**Crystals that contain zirconium: calculated minimum direct gaps**

Calculations with SIESTA at the PW91 level yielded the minimum direct gaps reported below for 12 crystals that contain zirconium. The geometries were taken from earlier relaxations performed with PBE. The mean atomic mass is not a calculated result but follows directly from the chemical formula.

| crystal | mean atomic mass (u) | minimum direct gap (eV) |
|---|---|---|
| BaSrZrHfO6 (F-43m) | 59.07 | 3.33 |
| ZrHfO4 (P-4m2) | 55.62 | 4.26 |
| ZrHf2TiO8 (P-4m2) | 52.01 | 2.29 |
| SrZrO3 (I4/mcm) | 45.37 | 3.63 |
| Zr4BiSb3O14 (R-3m) | 52.87 | 2.08 |
| Sr2ZrTiO6 (P4/mmm) | 41.03 | 2.13 |
| Sr2ZrHfO6 (P4/mmm) | 54.09 | 3.70 |
| Sr3Zr2HfO9 (P-3m1) | 51.19 | 3.57 |
| Ba3Zr2HfO9 (P-3m1) | 61.13 | 3.40 |
| ZrTi3O8 (C222) | 30.23 | 2.22 |
| RbLaZr2O6 (Amm2) | 50.28 | 3.48 |
| Zr3HfO8 (Amm2) | 48.35 | 4.12 |

Comparing the mean atomic mass with the minimum direct gap, we find no clear trend in this table. Of all entries, ZrHfO4 shows the largest minimum direct gap, 4.26 eV, and Zr4BiSb3O14 the smallest, 2.08 eV. These calculations do not establish that all of the crystals can be made. Some of them exist only on paper.